Films with (001) faces: density of states near the Fermi level and work function

The table below lists the density of states near the Fermi level and work function of 17 films with (001) faces. All values were calculated with PBEsol using Quantum ESPRESSO.

| crystal | crystal structure | film | DOS within 0.2 eV of the Fermi level (states/eV per atom) | work function (eV) |
|---|---|---|---|---|
| CoRh(001) | C2/m | 12.9 Å | 1.5 | 4.8 |
| Ti2NbC3(001) | – | 13 Å, Nb at the surface | 0.2 | 3.6 |
| V(001) | bcc | 8.9 Å | 1.0 | 3.9 |
| CoNiSiGe(001) | P2_1/m | 11.7 Å | 0.5 | 4.6 |
| CoNi(001) | Pmmn | 12.8 Å | 1.2 | 4.4 |
| AlCo(001) | P2_13 | 11.4 Å | 1.1 | 4.6 |
| Cu2AuSn(001) | Cmcm | 8.8 Å | 0.3 | 4.6 |
| NiAu(001) | C2/m | 8.6 Å | 1.3 | 5.3 |
| NiS(001) | rock salt | 9.3 Å | 0.9 | 5.2 |
| TiGe2(001) | Fddd | 6.6 Å | 1.0 | 4.1 |
| LaSi(001) | Pnma | 9.0 Å | 0.9 | 3.3 |
| Al2Cu3(001) | C2/m | 12.7 Å | 0.3 | 4.3 |
| CuAu2(001) | C2/c | 11.4 Å | 0.3 | 5.2 |
| Ni3TeS2(001) | – | 14 Å, Te at the surface | 0.7 | 4.1 |
| VCrW(001) | – | 13 Å, Cr at the surface | 0.9 | 4.5 |
| Al4Cu(001) | Immm | 14.0 Å | 0.4 | 4.0 |
| PdF2(001) | rutile | 8.7 Å | 0.8 | 5.5 |

If we compare the density of states near the Fermi level with the work function, no clear pattern appears in this set of crystals. Among the crystals in the table, CoRh(001) has the highest density of states near the Fermi level (1.5 states/eV per atom), and Ti2NbC3(001) has the lowest density of states near the Fermi level (0.2 states/eV per atom). If we take the 4 crystals that contain copper, their mean density of states near the Fermi level is 0.3 states/eV per atom. For the remaining crystals it is 0.9 states/eV per atom.